Calculated substitution energy and density of states near the Fermi level of point defects in crystals that contain gold

The table below lists the substitution energy and density of states near the Fermi level of 19 point defects in crystals that contain gold, all calculated with PBEsol in the unnamed plane-wave code.

| crystal | crystal structure | defect | substitution energy (eV) | DOS within 0.4 eV of the Fermi level (states/eV per atom) |
|---|---|---|---|---|
| Ta3Au | Pm-3n | Pt-doped, cell of 32 atoms | -1.4 | 1.081 |
| ThAu | Cmcm | Ba-doped, cell of 24 atoms | 0.7 | 1.015 |
| LaAu | Cmcm | Cu-doped, −0.5% biaxial strain in the (001) plane, cell of 24 atoms | 1.4 | 0.850 |
| In3Ni5AgAu7 | Amm2 | Ga-doped, cell of 32 atoms | 0.0 | 0.622 |
| Ni2CuAu3Sn2 | Amm2 | Co-doped, cell of 32 atoms | 0.6 | 0.568 |
| Ni4CuAuSn2 | R-3m | Li-doped, cell of 32 atoms | -0.6 | 0.508 |
| Sr2AlGa3Au4 | C222 | Pd-doped, cell of 30 atoms | -0.2 | 0.456 |
| ThAl2Au2 | P4/nmm | Cu-doped, cell of 30 atoms | 0.9 | 0.422 |
| La2AuPt3Si4 | C2 | Al-doped, cell of 30 atoms | -0.1 | 0.403 |
| Au5Sn | R32 | Fe-doped, cell of 24 atoms | 0.9 | 0.391 |
| In3Au4Sn3 | P3m1 | Cu-doped, cell of 30 atoms | 0.6 | 0.356 |
| AuSn | NiAs type | Be-doped, cell of 32 atoms | 0.9 | 0.342 |
| AlAu4 | R-3m | In-doped, cell of 35 atoms | 1.0 | 0.310 |
| Cu3Au | Cu3Au type | Zn-doped, cell of 32 atoms | 0.0 | 0.308 |
| In2CuAu3 | P4mm | Hg-doped, cell of 24 atoms | 0.5 | 0.300 |
| CaAu2Ge2 | I4/mmm | As-doped, cell of 25 atoms | 0.1 | 0.298 |
| Au6GeSn | Pmm2 | Pb-doped, cell of 32 atoms | 0.5 | 0.288 |
| AgAu3 | I4/mmm | Li-doped, cell of 32 atoms | -1.1 | 0.282 |
| SrAuSi3 | I4mm | Cd-doped, +0.75% biaxial strain in the (001) plane, cell of 45 atoms | 1.4 | 0.251 |

The density of states near the Fermi level ranges from 0.251 states/eV per atom for Cd-doped SrAuSi3 up to 1.081 states/eV per atom for Pt-doped Ta3Au. The substitution energy and the density of states near the Fermi level seem to vary independently in this set of crystals, with no clear pattern linking them. We treat every defect as neutral, and the defect energies assume that atoms are exchanged with the pure elements.